## The surface energy and mean nearest-neighbour distance of films with (110) faces from calculation

For 9 films with (110) faces, the surface energy and mean nearest-neighbour distance given below were calculated with SevenNet-0 in SevenNet.

```
crystal      crystal structure    film  surface energy (J/m²)  mean nearest-neighbour distance (Å)
VCrO4(110)              I4_1md   9.1 Å                    0.6                               1.8246
GaP(110)           zinc blende  17.3 Å                    0.7                               2.3632
Al(110)                    fcc   8.5 Å                    0.7                               2.7734
HfPtBi(110)               I4mm   4.8 Å                    0.8                               2.7451
NiSi2(110)            fluorite  11.5 Å                    0.8                               2.3137
ZnBeO2(110)              I-42d   7.6 Å                    1.0                               1.6938
SiO2(110)               rutile  12.0 Å                    1.1                               1.7445
CrSi2(110)              I4/mmm  13.1 Å                    1.6                               2.4457
Co(110)                    fcc  16.2 Å                    2.3                               2.4620
```

The surface energy and the mean nearest-neighbour distance show no clear relation in this table. Among these crystals, the mean nearest-neighbour distance is largest for Al(110) (2.7734 Å) and smallest for ZnBeO2(110) (1.6938 Å).